## Mean nearest-neighbour distance and density for a set of elemental crystals

The calculations used CHGNet 0.3.0 in the chgnet package and cover 9 elemental crystals. For each, the table gives the mean nearest-neighbour distance and density.

| crystal | mean nearest-neighbour distance (Å) | density (g/cm³) |
|---|---|---|
| Li (bcc) | 2.951 | 0.583 |
| Si (I4_1/amd) | 2.493 | 3.039 |
| Sb (P4/mmm) | 3.115 | 6.687 |
| Cr (bcc) | 2.475 | 7.398 |
| Fe (fcc) | 2.472 | 8.684 |
| Mo (fcc) | 2.838 | 9.857 |
| Ru (bcc) | 2.647 | 11.753 |
| Ta (fcc) | 2.985 | 15.973 |
| Au (bcc) | 2.869 | 17.988 |

The mean nearest-neighbour distance is largest for Sb and smallest for Fe. The data give no clear sign that the mean nearest-neighbour distance depends on the density.